Cohesive energies of crystals of two elements

The cohesive energies of 20 crystals of two elements are tabulated below. I obtained them from calculations with RPA@HF, carried out in VASP. All structures used here had already been relaxed with r2SCAN. The column with the mean atomic mass comes from the formula alone.

```
crystal     structure  mean atomic mass (u)  cohesive energy (eV/atom)
AlN               R3m                  20.5                      5.464
CaC2         P4_2/mnm                  21.4                      5.454
AlN       zinc blende                  20.5                      5.450
CN               Pnnm                  13.0                      5.311
CaF2             Pnnm                  26.0                      5.171
MgC2         P4_2/mnm                  16.1                      4.977
BP        zinc blende                  20.9                      4.930
SrO         rock salt                  51.8                      4.878
BaO          P6_3/mmc                  76.7                      4.675
GaN          wurtzite                  41.9                      4.127
SrO2           I4/mmm                  39.9                      4.069
AlAs      zinc blende                  51.0                      3.536
GaP          wurtzite                  50.3                      3.365
MgSe        rock salt                  51.6                      3.351
SnS2            I-42d                  60.9                      3.143
AlSb         P4_2/mnm                  74.4                      3.019
GaAs      zinc blende                  72.3                      2.997
GaAs         wurtzite                  72.3                      2.991
Li3Sb          I4/mmm                  35.6                      2.373
Rb2O     antifluorite                  62.3                      2.208
```

Cohesive energy and mean atomic mass broadly move in opposite directions. Most crystals with a higher cohesive energy have a lower mean atomic mass. I find that BaO and Li3Sb break the tendency. BaO has the higher cohesive energy (4.675 eV/atom to 2.373 eV/atom), while its mean atomic mass, 76.7 u, is higher than that of Li3Sb, 35.6 u. The cohesive energy goes down step by step in GaN 4.127 eV/atom, GaP 3.365 eV/atom, GaAs (wurtzite) 2.991 eV/atom, as one element is exchanged for the element below it in the same group. Averaged over the 3 crystals that contain carbon, the cohesive energy is 5.247 eV/atom, against 3.867 eV/atom for the rest.